**Computed distance to the site's neighbours and change in volume per atom of selected indium-doped crystals that contain arsenic**

The distance to the site's neighbours and change in volume per atom given here for 10 indium-doped crystals that contain arsenic are calculated values (GFN1-xTB, tblite).

```
crystal     crystal structure                      defect  mean distance to neighbours (Å)  change in volume (%)
Al5GaAs2P4               P3m1  In-doped, cell of 48 atoms                             2.62                  0.70
AlGa3AsP3                Amm2  In-doped, cell of 32 atoms                             2.63                  0.87
Al2AsP                    R3m  In-doped, cell of 28 atoms                             2.64                  1.49
AlGa5As6                 P3m1  In-doped, cell of 48 atoms                             2.65                  0.13
Al3Ga2As5                 R3m  In-doped, cell of 30 atoms                             2.65                  0.23
AlGa2As3               P6_3mc  In-doped, cell of 36 atoms                             2.65                  0.03
Al2Ga4As5P               P3m1  In-doped, cell of 36 atoms                             2.66                  0.22
AlGa4As5                  R3m  In-doped, cell of 30 atoms                             2.66                  0.11
GaAl3As4                   Pm  In-doped, cell of 32 atoms                             2.67                  0.31
GaAs                     Pa-3  In-doped, cell of 32 atoms                             2.69                 -0.61
```

The distance to the site's neighbours ranges from 2.62 Å for In-doped Al5GaAs2P4 to 2.69 Å for In-doped GaAs. With some exceptions, the crystals with a larger change in volume per atom are those with a smaller distance to the site's neighbours. Although the change in volume per atom of In-doped GaAl3As4 (0.31 %) is larger than that of In-doped AlGa2As3 (0.03 %), the distance to the site's neighbours of In-doped GaAl3As4 (2.67 Å) is larger than that of In-doped AlGa2As3 (2.65 Å). Grouping the table by whether the crystals contain phosphorus gives a mean distance to the site's neighbours of 2.64 Å for those 4 crystals and 2.66 Å for the others.